# The densities of states at the Fermi level of crystals of three elements, as calculated

For 8 crystals of three elements, I calculated the densities of states at the Fermi level with PW91 in VASP 6.6.1, and the results are in the table below. These calculations start from structures that had already been relaxed with PBE. Keep in mind that the mean atomic mass comes from the formula, not from the calculations.

<table>
<tr><th>crystal</th><th>mean atomic mass (u)</th><th>DOS at the Fermi level (states/eV per atom)</th></tr>
<tr><td>Fe3Co2Pt (Cmmm)</td><td>80.1</td><td>1.10</td></tr>
<tr><td>GeSn2C (R3m)</td><td>80.5</td><td>0.17</td></tr>
<tr><td>Mn3Cu3Sn2 (P-6m2)</td><td>74.1</td><td>0.87</td></tr>
<tr><td>V3Cu3Sn2 (P-6m2)</td><td>72.6</td><td>0.78</td></tr>
<tr><td>SiGe2Pb (P3m1)</td><td>95.1</td><td>0.23</td></tr>
<tr><td>Si2GeC (R3m)</td><td>35.2</td><td>0.21</td></tr>
<tr><td>GePb2C (R3m)</td><td>124.8</td><td>0.27</td></tr>
<tr><td>Fe3Cu3Sn2 (P-6m2)</td><td>74.4</td><td>0.44</td></tr>
</table>

In terms of density of states at the Fermi level, the range runs from 0.17 states/eV per atom for GeSn2C up to 1.10 states/eV per atom for Fe3Co2Pt. No clear link shows up between the mean atomic mass and the density of states at the Fermi level in this set. Mn3Cu3Sn2 and Fe3Cu3Sn2 have nearly the same mean atomic mass (74.1 u and 74.4 u), but clearly different values of the density of states at the Fermi level: 0.87 states/eV per atom against 0.44 states/eV per atom. The 4 crystals that contain germanium have a mean density of states at the Fermi level of 0.22 states/eV per atom, and the others one of 0.80 states/eV per atom.